Crystals of space group C2/m that contain nitrogen: band gaps

This table gathers calculated band gaps for 6 crystals of space group C2/m that contain nitrogen. The calculations were done in CP2K 2026.2 with PBE. All structures used here had first been relaxed with LDA. The column with the mean atomic mass needs no calculation, since the formula fixes it.

```
crystal     band gap (eV)  mean atomic mass (u)
HfTiN2              0.000                  63.6
Zr2CN               0.000                  52.1
Zr2Hf4C3N3          0.000                  81.2
Sc3GaIn2N6          0.623                  43.2
YSc3In2N6           0.644                  44.8
ScGaN2              1.196                  35.7
```

As a rule of thumb for this table, the mean atomic mass is lower in crystals whose band gap is larger. YSc3In2N6 and Sc3GaIn2N6 go against this. Although YSc3In2N6 has the larger band gap of the two, 0.644 eV against 0.623 eV, its mean atomic mass is higher, 44.8 u against 43.2 u. Taking only the 3 crystals that contain scandium, we get a mean band gap of 0.821 eV. The other crystals give 0.000 eV.